## Volume per atom and density for a set of crystals of two elements

The table below lists the volume per atom and density of 12 crystals of two elements, all calculated with PBE in VASP 6.6.1.

```
crystal    structure  volume per atom (Å³)  density (g/cm³)
BaTe       CsCl type                  38.8              5.7
Sr2Cl3         P-3m1                  28.2              3.3
BeSe2           Cmmm                  26.5              3.5
Sc2Cd    cubic Laves                  24.1              4.6
P2Te          P4/mmm                  22.9              4.6
ReBr2       fluorite                  20.9              9.2
Be6Tl          Pm-3m                  18.6              3.3
ScW          WC type                  18.5             10.3
Ti4C          P6/mmm                  16.6              4.1
CoSi          P6/mmm                  13.0              5.6
ReB3            Pmm2                   8.5             10.7
TiH5           F-43m                   4.8              3.1
```

The volume per atom spans from 4.8 Å³ for TiH5 up to 38.8 Å³ for BaTe. Here, density and volume per atom vary without any clear connection between them. Density follows from two quantities: the mean atomic mass and the volume per atom. Dividing the first, in u, by the second, in Å³, and multiplying by 1.6605 yields g/cm³. Close in density (5.7 g/cm³ and 5.6 g/cm³), the crystals BaTe and CoSi are far apart in volume per atom, at 38.8 Å³ and 13.0 Å³.